Formation energy and c-axis product of resistivity and mean free path of crystals that contain gold

We have now calculated the formation energy and c-axis product of resistivity and mean free path for 12 crystals that contain gold, using PBE in VASP, and the results are collected in the table.

```
crystal   structure  formation energy (eV/atom)  c-axis product of resistivity and mean free path (×10⁻¹⁶ Ω m²)
BaAu2        P6/mmm                      −0.768                                                            38.1
NiAuSnSb       P3m1                      −0.208                                                            16.9
YAu2Si2      I4/mmm                      −0.575                                                            14.9
LuAu2        I4/mmm                      −0.853                                                            13.7
CuAuSnSb       P3m1                      −0.085                                                            13.4
CuAuSnBi       P3m1                      −0.046                                                            13.0
InCuAuSn       P3m1                      −0.126                                                            12.1
In2Ni3Au      P-3m1                      −0.106                                                            11.2
Ni3Ag2Au      P-3m1                       0.214                                                             8.7
LiAu      NiAs type                      −0.416                                                             8.0
CoAu         P4/mmm                       0.256                                                             7.2
AuMo2         P-3m1                       0.439                                                             5.9
```

Where the c-axis product of resistivity and mean free path is larger, the formation energy is usually lower. CuAuSnSb and LiAu go against this. The c-axis product of resistivity and mean free path of CuAuSnSb is larger (13.4 ×10⁻¹⁶ Ω m² versus 8.0 ×10⁻¹⁶ Ω m²), but its formation energy, −0.085 eV/atom, is higher than the −0.416 eV/atom of LiAu. The c-axis product of resistivity and mean free path is largest for BaAu2 and smallest for AuMo2, with values of 38.1 ×10⁻¹⁶ Ω m² and 5.9 ×10⁻¹⁶ Ω m².